For 11 crystals that contain carbon, the formation energy, Drude plasma energy and basal-plane product of resistivity and mean free path were calculated with PBEsol in GPAW. The values are given below.

| crystal | formation energy (eV/atom) | Drude plasma energy (eV) | basal-plane product of resistivity and mean free path (×10⁻¹⁶ Ω m²) |
|---|---|---|---|
| HfNbCN (P3m1) | -1.17 | 3.43 | 36.78 |
| TaMoAsC (P3m1) | -0.22 | 3.00 | 27.62 |
| NbVC (P3m1) | -0.48 | 2.80 | 19.00 |
| NbSiC2 (R3m) | 0.13 | 3.84 | 14.98 |
| TaW2C3 (P-6m2) | -0.25 | 4.06 | 10.62 |
| Ti2C (R-3m) | -0.70 | 3.67 | 10.53 |
| V2GaC (R3m) | -0.56 | 3.96 | 9.54 |
| NbSiC2 (P-4m2) | 0.25 | 4.62 | 8.92 |
| TiTa2C3 (P-3m1) | -0.79 | 6.66 | 8.87 |
| ZrHfCO (P4/mmm) | -1.76 | 6.92 | 8.70 |
| TaNbC2 (R-3m) | -0.67 | 7.30 | 7.40 |

Of all entries, the Drude plasma energy is highest for TaNbC2, at 7.30 eV, and lowest for NbVC, at 2.80 eV. Crystals with a higher Drude plasma energy mostly have a smaller basal-plane product of resistivity and mean free path. An exception is HfNbCN: its Drude plasma energy is higher than that of NbVC (3.43 eV against 2.80 eV), yet its basal-plane product of resistivity and mean free path is larger (36.78 ×10⁻¹⁶ Ω m² against 19.00 ×10⁻¹⁶ Ω m²).